This section turns to 10 point defects in crystals that contain nitrogen, whose change in volume per atom and substitution energy were computed with r2SCAN as implemented in VASP and are listed in the table that follows.

```
crystal    crystal structure                      defect  change in volume (%)  substitution energy (eV)
Hf2TaNbN4              P-6m2  Sn-doped, cell of 32 atoms                  1.48                      5.71
Ti2VN3                I4/mmm  Co-doped, cell of 30 atoms                 -0.14                      3.02
Y2CN2O2             P6_3/mmc  Si-doped, cell of 42 atoms                  1.78                      1.88
BaSi6N8O                Imm2  Al-doped, cell of 32 atoms                  1.59                      1.59
TaNb2N3                 Cmcm   C-doped, cell of 24 atoms                  0.30                      1.19
In3P2N                  P3m1  Si-doped, cell of 24 atoms                  4.23                      0.41
Al2PN                   R-3m  Se-doped, cell of 28 atoms                  1.98                      0.28
Hf2CN                   R-3m  Zr-doped, cell of 28 atoms                  0.37                      0.15
Ta4NbN5                P-6m2  Zr-doped, cell of 40 atoms                  0.65                     -0.20
ZrHfTiN3                Imm2   O-doped, cell of 30 atoms                  0.22                     -1.58
```

The highest substitution energy in the table is found for Sn-doped Hf2TaNbN4, namely 5.71 eV, and the lowest for O-doped ZrHfTiN3, namely -1.58 eV. For the crystals considered here, knowing the substitution energy says little about the change in volume per atom, as no consistent relation between them can be seen. Here the defects carry no charge, and their energies are defined with respect to atoms exchanged with the pure elements.